For 14 crystals of four elements, the table gives the maximum atomic spin moment and formation energy as calculated with PBE in VASP. Only the formula is needed for the mean atomic mass, so it does not depend on the calculations. These results say nothing about whether every crystal listed can actually be made. Some are known only on paper.

```
crystal                 max. spin moment of an atom (μB)  mean atomic mass (u)  formation energy (eV/atom)
Li2CoNiO4 (P-3m1)                                    0.8                  24.4                      −1.363
NaFeAsO4 (Pnma)                                      3.6                  31.1                      −1.342
K2NaMoF6 (Fm-3m)                                     2.5                  31.1                      −2.641
NaCoCuS2 (P3m1)                                      2.0                  41.9                      −0.481
SrFe2PbO6 (P4/mmm)                                   2.9                  50.3                      −1.556
Zr3MnNi2Si6 (Immm)                                   0.0                  51.2                      −0.726
Sc3Mn3SiGe2 (P-62m)                                  2.3                  52.6                      −0.616
Nb3Mn2CoB (Fd-3m)                                    2.1                  65.5                      −0.151
FeRuBi2O6 (C2/m)                                     3.3                  67.1                      −0.943
HfCoNiSi2 (C2)                                       0.3                  70.5                      −0.749
BaAl2NiAu (P4/nmm)                                   0.0                  89.4                      −0.392
Zr2In3Fe3Sn (P6_3/mcm)                               2.4                  90.4                       0.123
InTlCo2Cu2 (P-6m2)                                   1.3                  94.0                       0.344
TaCr3FeW (P-3m1)                                     1.0                  96.1                      −0.046
```

InTlCo2Cu2 has the highest formation energy in the table, 0.344 eV/atom, and K2NaMoF6 the lowest, −2.641 eV/atom. In most cases, a crystal with a higher mean atomic mass also has a higher formation energy. The tendency does not hold for FeRuBi2O6 and NaCoCuS2: FeRuBi2O6 has the higher mean atomic mass, 67.1 u against 41.9 u, but a lower formation energy, −0.943 eV/atom against −0.481 eV/atom. The 3 crystals that contain sodium have a mean formation energy of −1.488 eV/atom. For the others, the mean is −0.552 eV/atom.